Unnamed-code calculations at the r2SCAN level gave the volume per atom and lattice parameter c of the 11 crystals of space group Cmmm that contain phosphorus listed here.

| crystal | volume per atom (Å³) | c (Å) |
|---|---|---|
| Al2In2SbAs2P | 21.51 | 3.89 |
| SbPO4 | 10.72 | 2.77 |
| GaIn3P4 | 19.79 | 3.81 |
| NbPSe4 | 23.21 | 3.66 |
| Al4SbAs2P | 18.91 | 3.69 |
| In4SbAs2P | 23.68 | 4.00 |
| NbPO4 | 9.47 | 2.65 |
| InPO4 | 9.96 | 2.87 |
| Mo2P3F3 | 20.23 | 4.01 |
| TaPO4 | 9.46 | 2.66 |
| BiPO4 | 11.54 | 2.88 |

The lattice parameter c tends to be larger where the volume per atom is larger. NbPSe4 runs against this: its volume per atom is larger than that of GaIn3P4 (23.21 Å³ against 19.79 Å³), but its lattice parameter c is smaller (3.66 Å against 3.81 Å). The largest volume per atom belongs to In4SbAs2P, the smallest to TaPO4. Averaged over the 5 crystals that contain oxygen, the volume per atom is 10.23 Å³. The remaining crystals average 21.22 Å³.